# Results for crystals of two elements: volume per atom and minimum direct gap

Below are the calculated volume per atom and minimum direct gap of 8 crystals of two elements. The calculations used r2SCAN+D4 as implemented in VASP 6.6.1. The mean atomic mass in the table comes from the formula of each crystal rather than from the calculations.

\begin{tabular}{lrrr}
\hline
crystal & mean atomic mass (u) & volume per atom (Å³) & minimum direct gap (eV) \\
\hline
HgTe (P3\_121) & 164.1 & 31.480 & 0.9 \\
CdSe (wurtzite) & 95.7 & 28.605 & 1.1 \\
ZnTe (R-3m) & 96.5 & 28.187 & 1.2 \\
BaO (rock salt) & 76.7 & 21.123 & 2.3 \\
BaSe (rock salt) & 108.2 & 36.365 & 2.6 \\
SiS2 (P3\_221) & 30.7 & 21.175 & 3.0 \\
MgO (zinc blende) & 20.2 & 11.755 & 4.4 \\
SiO2 (I4\_1/amd) & 20.0 & 8.492 & 8.1 \\
\hline
\end{tabular}

On the whole, volume per atom and mean atomic mass rise together in this table: where the volume per atom is larger, the mean atomic mass is mostly higher too. A departure from this pattern is seen for CdSe and ZnTe. Their volumes per atom are 28.605 Å³ and 28.187 Å³, so CdSe has the larger volume per atom, but the mean atomic masses are 95.7 u and 96.5 u, so the mean atomic mass of CdSe is lower.

Of the crystals in the table, 3 contain oxygen. Their mean volume per atom is 13.790 Å³, against 29.162 Å³ for the others. Of all the entries, BaSe reaches the largest volume per atom and SiO2 the smallest, with 36.365 Å³ and 8.492 Å³ respectively.